We calculated the volume per atom and density of 14 crystals of space group C2/m with r2SCAN+rVV10. The runs were done in the unnamed code. The table shows the results. The mean atomic mass is not a calculated result. It follows from the formula.

```
crystal	mean atomic mass (u)	volume per atom (Å³)	density (g/cm³)
NiH2O2	18.54	7.504	4.103
AlGa6N7	38.81	9.166	7.031
YAl5N6	25.65	9.352	4.555
Sc4BN5	26.07	10.387	4.167
Li2TaNbO6	38.37	11.734	5.430
LiNbO3	29.57	11.754	4.178
In2Ge2O7	44.26	12.862	5.714
Zn2SeS	60.45	17.309	5.799
TiPtS4	61.86	19.438	5.285
W2S3O3	63.98	20.395	5.209
Sr2SiN2Cl2	43.18	22.376	3.204
WMoTe4	131.70	25.696	8.511
MnI2	102.91	33.446	5.110
BiI	167.94	40.242	6.930
```

The volume per atom ranges from 7.504 Å³ for NiH2O2 to 40.242 Å³ for BiI. Crystals with a higher mean atomic mass mostly have a larger volume per atom. AlGa6N7 is an exception. Its mean atomic mass is higher than that of Sc4BN5 (38.81 u against 26.07 u). But its volume per atom is smaller: 9.166 Å³ against 10.387 Å³. The trend likewise fails for Zn2SeS and Sr2SiN2Cl2. With 60.45 u, Zn2SeS has a higher mean atomic mass than Sr2SiN2Cl2 at 43.18 u. But Zn2SeS has a smaller volume per atom: 17.309 Å³ against 22.376 Å³.